In what follows, 12 films that contain oxygen are compared by their electron affinity and ionisation energy, all calculated with r2SCAN in VASP. All structures had first been relaxed with PBEsol.

```
crystal,crystal structure,film,electron affinity (eV),ionisation energy (eV)
KScO2(11-20),R-3m,9.6 Å,0.74,3.954
ZrHfO4(100),Pmmn,5.4 Å,1.87,4.881
MgZn2O3(10-10),–,"10 Å, Zn at the surface",5.12,5.251
Ce2SO2(0001),–,"12 Å, S at the surface",5.68,5.705
Ta2O5(010),–,"13 Å, O at the surface",4.53,5.864
AlBiO3(11-20),R3c,10.7 Å,3.57,6.101
GeSnO4(001),P-42_1m,12.2 Å,5.60,6.116
HfTeO(11-20),P3m1,3.5 Å,3.74,6.176
CrO2(001),P4_2/mnm,7.2 Å,6.31,6.414
TaNbO5(010),P2_1/m,9.6 Å,3.99,6.448
AlHO2(010),Pnma,7.1 Å,2.22,6.820
LuTaO4(010),P2/c,5.4 Å,2.91,8.092
```

Across these crystals, the electron affinity does not follow the ionisation energy in any evident way.